# Calculated density, mean nearest-neighbour distance and band gap for crystals of space group R3m

This page collects the density, mean nearest-neighbour distance and band gap of 7 crystals of space group R3m, as calculated with PBE+D3(BJ) in CP2K.

| crystal | density (g/cm³) | mean nearest-neighbour distance (Å) | band gap (eV) |
|---|---|---|---|
| In2AsP | 5.1 | 2.586 | 0.000 |
| Al4SbAs3 | 3.9 | 2.482 | 0.791 |
| SiC | 3.2 | 1.880 | 2.138 |
| Al2AsP | 3.1 | 2.387 | 1.441 |
| GaSbTe2Se | 6.4 | 2.852 | 0.000 |
| Ga2AsP | 4.7 | 2.390 | 0.874 |
| SiPbN2 | 7.2 | 1.886 | 0.951 |

There is a general tendency here: where the band gap is larger, the mean nearest-neighbour distance is usually smaller. One exception is Al2AsP against SiPbN2: Al2AsP has the larger band gap (1.441 eV against 0.951 eV), yet its mean nearest-neighbour distance is larger, at 2.387 Å compared with 1.886 Å.